Each of the 13 crystals of three elements in the table was calculated with PET-MAD-S 1.6 in UPET, and the rows give the resulting mean nearest-neighbour distance, density and formation energy.

```
crystal           mean nearest-neighbour distance (Å)  density (g/cm³)  formation energy (eV/atom)
Na2Ti3Cl8 (R3m)                                2.5206            2.763                     -1.8407
Al3AsP2 (C222)                                 2.3899            2.831                     -0.6905
Ti3AlB (Pm-3m)                                 2.3074            3.891                     -0.4127
ScGaP2 (R-3m)                                  2.5909            4.078                     -0.7056
Sc3AlN4 (Cmmm)                                 2.1633            4.275                     -1.9658
Ga3AlAs4 (P-43m)                               2.4544            4.871                     -0.4843
Mg3ZnTe4 (Cmmm)                                2.8655            5.187                     -0.7907
AlGa5Sb6 (Cm)                                  2.6591            5.275                     -0.2381
Li2GaRh (F-43m)                                2.5710            5.918                     -0.5096
TaNb2P3 (P3m1)                                 2.4276            6.477                     -0.2190
TiTaSi4 (P2_1/m)                               2.4887            6.593                     -0.4487
ZnCd5Te6 (C2/m)                                2.8402            6.785                     -0.3927
Ti2W3N5 (P-6m2)                                2.1456           11.998                     -0.9859
```

In the mean nearest-neighbour distance column, the top value is found for Mg3ZnTe4 and the bottom value for Ti2W3N5, 2.8655 Å and 2.1456 Å respectively. In these data the mean nearest-neighbour distance does not follow the formation energy in any evident way.